### Calculated band gaps for crystals of space group C2

For 15 crystals of space group C2 I calculated the band gaps with rSCAN, using GPAW. The results are in the table. All structures had been relaxed with PBE first, and the calculations here were done on those. Unlike the other columns, the mean atomic mass came from the formula alone. Calculations of this kind did not show whether all of these crystals can be made, and some of them exist only on paper.

```
crystal        band gap (eV)  mean atomic mass (u)
LiAlAs2O7                3.7                  26.9
GaTlTeSe                 0.3                 120.2
ZrSiGe2O8                4.9                  32.7
In3Cu7                   0.0                  78.9
Li2HfWO6                 3.8                  47.2
MgSc3HfIn3O12            3.0                  43.7
HfSiGe2O8                4.8                  40.0
HfNbSi2Ge2               0.0                  78.8
HfTiSi2Ge2               0.0                  71.3
TiSi3O8                  4.8                  21.7
Si3GeO8                  5.3                  23.7
CuAuSi4Sn4               0.0                  84.8
MgSc6HfO12               4.3                  33.2
Al2Ga2Sb3As              0.7                  79.2
Li2HfMoO6                2.9                  38.4
```

Crystals with a larger band gap mostly had a lower mean atomic mass. This did not hold for HfSiGe2O8 compared with LiAlAs2O7. With a larger band gap of 4.8 eV against 3.7 eV, HfSiGe2O8 still had a higher mean atomic mass, 40.0 u against 26.9 u. The 9 crystals that contain oxygen had a mean band gap of 4.2 eV, against 0.2 eV for the rest.